### Crystals that contain cerium: computed density and volume per atom

The table below gives the density and volume per atom of 6 crystals that contain cerium, all calculated with PBE in CP2K.

| crystal | structure | density (g/cm³) | volume per atom (Å³) |
|---|---|---|---|
| CeHf3O8 | Pm-3m | 9.73 | 11.4 |
| Ce3ZrO8 | P4/mmm | 6.79 | 13.0 |
| Ce2ZrO6 | P-3m1 | 6.72 | 12.8 |
| CeYCo4Si4 | C2/m | 6.41 | 15.0 |
| CeRu4P12 | Im-3 | 5.71 | 15.7 |
| CeO2 | I4_1/amd | 5.17 | 18.4 |

Crystals with a larger volume per atom mostly have a lower density, though not without exceptions. Not every pair follows the tendency. Ce3ZrO8 has a larger volume per atom than Ce2ZrO6 (13.0 Å³ against 12.8 Å³), yet its density of 6.79 g/cm³ is higher than the 6.72 g/cm³ of Ce2ZrO6. Density is the mean atomic mass in u divided by the volume per atom in Å³, multiplied by 1.6605 to give g/cm³. CeO2 has the largest volume per atom in the table (18.4 Å³). The smallest volume per atom belongs to CeHf3O8 (11.4 Å³). Calculated with PBE, volumes are usually slightly larger than measured, so the densities are slightly lower than measured.